We calculated the surface energy and mean nearest-neighbour distance of 12 films with (11-20) faces with PET-MAD-S 1.6, using UPET. The results are collected in the table.

```
crystal           crystal structure    film  surface energy (J/m²)  mean nearest-neighbour distance (Å)
Al2GaAs3(11-20)                P3m1   6.0 Å                  0.838                               2.4346
MoSiC2(11-20)                  P3m1   4.7 Å                  1.966                               1.8609
Cu2PBr(11-20)                   R3m   3.6 Å                  0.373                               2.2185
Al2CS(11-20)                    R3m   6.8 Å                  1.139                               1.9528
In2AsP(11-20)                  P3m1   4.2 Å                  0.496                               2.5200
W2SiC(11-20)                  P-6m2   5.9 Å                  3.054                               2.1977
ZnCdSe2(11-20)                 P3m1   6.2 Å                  0.351                               2.4568
AlGa2AsP2(11-20)               P3m1   3.9 Å                  0.688                               2.3134
LaAlO3(11-20)                  R-3c  10.8 Å                  1.613                               1.9705
TiMoN2(11-20)                 P-6m2   8.7 Å                  2.287                               2.0473
Li2BrCl(11-20)                 P3m1  16.0 Å                  0.207                               2.3737
Al2BiAs(11-20)                  R3m   4.2 Å                  0.443                               2.4856
```

There is a tendency for the mean nearest-neighbour distance to be smaller when the surface energy is higher. One exception is In2AsP(11-20). Its surface energy is higher than that of Li2BrCl(11-20) (0.496 J/m² against 0.207 J/m²), and still its mean nearest-neighbour distance, at 2.5200 Å, is larger than that of Li2BrCl(11-20), at 2.3737 Å. Of the crystals in the table, W2SiC(11-20) has the highest surface energy (3.054 J/m²) and Li2BrCl(11-20) the lowest (0.207 J/m²). If we separate the 3 crystals that contain carbon from the rest, their mean surface energy is 2.053 J/m², against 0.811 J/m² for the rest.